For this table I ran Elk 10.4.9 with PBEsol on 13 crystals that contain calcium and took their band gaps from the output. I should mention that the geometries were relaxed beforehand with r2SCAN. The mean atomic mass I list is simply worked out from the formula of each crystal.

```
crystal,mean atomic mass (u),band gap (eV)
CaPt2P2 (I4/mmm),98,0.00
Ca3Hf3Sn2C2 (P-4m2),92,0.00
CaTe (NiAs type),84,1.57
SrCa2Sb2 (P-3m1),82,1.19
SrCa2Se3 (P-3m1),67,2.00
SrCa2As2 (P-3m1),64,1.50
SrCaHf2O6 (Imm2),58,4.04
Ca3SnO (Pm-3m),51,0.00
SrCa2P2 (P-3m1),46,1.58
SrCa2S3 (P-3m1),44,2.26
SrCa2N2 (P-3m1),39,1.55
Ca2N (R-3m),31,0.00
CaB6 (Pm-3m),15,0.00
```

- When only one element is replaced by the next one down its group, the band gap goes up and down: SrCa2N2 1.55 eV, SrCa2P2 1.58 eV, SrCa2As2 1.50 eV, SrCa2Sb2 1.19 eV.
- I can't find any clear relation between mean atomic mass and band gap in this table.
- I averaged the band gap separately: 2.02 eV for the 7 crystals that contain strontium, and 0.26 eV for the rest.